# Table of mean nearest-neighbour distance and density of states near the Fermi level for films with (10-11) faces

The table below lists 6 films with (10-11) faces with their mean nearest-neighbour distance and density of states near the Fermi level, all calculated with PBEsol in the unnamed plane-wave code.

```
crystal            crystal structure                     film  mean nearest-neighbour distance (Å)  DOS within 0.2 eV of the Fermi level (states/eV per atom)
Pt3Ru2(10-11)                   R-3m                    7.0 Å                               2.5785                                                       1.23
CoRh(10-11)                     R-3m                    4.5 Å                               2.4287                                                       1.32
Zr13Hf2O10(10-11)                  –  12 Å, Hf at the surface                               2.1787                                                       0.55
HfB2(10-11)                   P6/mmm                   14.9 Å                               2.0095                                                       0.18
Zr2TiB6(10-11)                     –  13 Å, Ti at the surface                               2.0085                                                       0.25
TaVB4(10-11)                       –   8 Å, Ta at the surface                               1.8768                                                       0.30
```

Crystals with a higher density of states near the Fermi level tend to have a larger mean nearest-neighbour distance as well, though not in every case. The trend does not hold for TaVB4(10-11) and HfB2(10-11). The density of states near the Fermi level is 0.30 states/eV per atom for TaVB4(10-11) and 0.18 states/eV per atom for HfB2(10-11), while the mean nearest-neighbour distance is 1.8768 Å for TaVB4(10-11), which is smaller than the 2.0095 Å of HfB2(10-11). Of all the crystals listed, Pt3Ru2(10-11) has the largest mean nearest-neighbour distance at 2.5785 Å, while TaVB4(10-11) has the smallest at 1.8768 Å.